Point defects in crystals that contain tungsten: distance to the site's neighbours and density of states near the Fermi level

We run PBEsol calculations in Quantum ESPRESSO 7.5 on 14 point defects in crystals that contain tungsten and collect their distance to the site's neighbours and density of states near the Fermi level in the table below.

```
crystal	crystal structure	defect	mean distance to neighbours (Å)	DOS within 0.4 eV of the Fermi level (states/eV per atom)
Ti3Ir2W3	Pmm2	16.7% Ta	2.8990	0.7
WMo7	Im-3m	Ta-doped, cell of 32 atoms	2.7336	0.6
Ta2W3Mo2	Fmm2	16.7% Nb	2.7504	0.6
WMo	Cmmm	12.5% Nb	2.7376	0.5
W	bcc	Hf-doped, cell of 32 atoms	2.7764	0.4
TiWCS	P-6m2	O-doped, cell of 32 atoms	2.5430	0.4
GaW3N	Pm-3m	25% S	2.2163	0.4
Hf3Al2WC2	P3m1	25% Si	2.6016	0.4
ZrWN2	P-6m2	25% Sn	2.0979	0.4
TaWMo2P4	Pmm2	25% B	2.3539	0.4
WSiC2	P3m1	As-doped, −0.5% biaxial strain in the (0001) plane, cell of 32 atoms	2.2513	0.3
NbW2CN2	Cm	25% Ta	2.1956	0.3
WMo3C4	P-6m2	P-doped, cell of 24 atoms	2.2941	0.2
Nb2WCN2	P3m1	P-doped, cell of 24 atoms	2.3357	0.2
```

If we scan the distance to the site's neighbours column, Ti3Ir2W3 with 16.7% Ta comes out on top and ZrWN2 with 25% Sn ends up at the bottom. If we compare any two crystals, the one with the larger distance to the site's neighbours most often has the higher density of states near the Fermi level as well.

P-doped Nb2WCN2 breaks this: its distance to the site's neighbours is 2.3357 Å against 2.0979 Å for ZrWN2 with 25% Sn, so it has the larger distance to the site's neighbours, yet its density of states near the Fermi level of 0.2 states/eV per atom is lower than the 0.4 states/eV per atom of ZrWN2 with 25% Sn. Compare TaWMo2P4 with 25% B and P-doped Nb2WCN2. Their distance to the site's neighbours is nearly equal (2.3539 Å and 2.3357 Å), while their density of states near the Fermi level is clearly apart (0.4 states/eV per atom and 0.2 states/eV per atom). If we split the table, the 4 crystals that contain nitrogen average 2.2114 Å in distance to the site's neighbours, while the rest average 2.5941 Å.